Calculated values: interlayer binding energy and layer spacing of sheets that contain bromine

All values in the table were calculated with rev-vdW-DF2 in VASP and give the interlayer binding energy and layer spacing of 6 sheets that contain bromine.

| crystal | form | binding energy of the two layers (J/m²) | layer spacing (Å) |
|---|---|---|---|
| Ag2IBr | parallel, I over a hollow | 0.226 | 7.01 |
| GeIBr | turned 180°, I over Br | 0.134 | 7.29 |
| CdBr2 | parallel, Br over a deeper Br | 0.195 | 6.31 |
| CoBr2 | turned 180°, Br over a deeper Br | 0.235 | 6.10 |
| PbBr2 | parallel, Br over a deeper Br | 0.170 | 6.33 |
| FeBr2 | turned 180°, Br over Br | 0.163 | 6.76 |

As a tendency, a lower interlayer binding energy is found together with a larger layer spacing. Compared with PbBr2, Ag2IBr has the larger layer spacing (7.01 Å against 6.33 Å), yet its interlayer binding energy is higher, at 0.226 J/m² against 0.170 J/m². The layer spacing is largest for GeIBr (7.29 Å) and smallest for CoBr2 (6.10 Å).